Estimated Vickers hardness and volume per atom across crystals of four elements

This brief covers 6 crystals of four elements. The estimated Vickers hardness and volume per atom in the table come from my HSE06 calculations in the unnamed plane-wave code.

```
crystal     structure  estimated Vickers hardness (GPa)  volume per atom (Å³)
Si3Ge2SnN8         Pm                              12.8                11.942
Si2Ge3SnN8         Pm                              12.5                12.274
SiGe4SnN8          Pm                              11.9                12.578
GaB2SbAs2        P3m1                              11.6                18.019
Al2GaSbAs2       P3m1                               6.0                24.988
GaIn3Sb2P2        R3m                               4.7                28.669
```

For estimated Vickers hardness, the range runs from 4.7 GPa for GaIn3Sb2P2 up to 12.8 GPa for Si3Ge2SnN8. Sorted by estimated Vickers hardness, the crystals stand in exactly the reverse order of that by volume per atom, without exception.